The table lists the band gap and elastic constant C33 of 14 crystals of space group P3m1, calculated with LDA in CP2K. The band gaps given here were calculated with LDA and are therefore usually smaller than measured ones.

| crystal | band gap (eV) | C33 (GPa) |
|---|---|---|
| ZrPCl | 1.60 | 42.94 |
| Cd2HgSeS2 | 0.00 | 93.85 |
| Cd2HgS3 | 0.21 | 98.71 |
| ZnCdTeSe | 0.63 | 102.03 |
| Al2InBiAs2 | 0.00 | 104.37 |
| GaInSbAs | 0.00 | 121.45 |
| GaIn2As3 | 0.00 | 122.16 |
| In2AsP | 0.00 | 125.07 |
| Ge2Sn | 0.00 | 128.55 |
| Al4SbAs3 | 0.68 | 144.45 |
| Zn5HgS6 | 0.91 | 159.05 |
| AlGa2As2P | 1.05 | 159.72 |
| Si5Sn | 0.00 | 177.30 |
| Ge3C | 0.00 | 262.07 |

Here the band gap and the elastic constant C33 do not vary together in any recognizable way. The elastic constant C33 ranges from 42.94 GPa for ZrPCl to 262.07 GPa for Ge3C.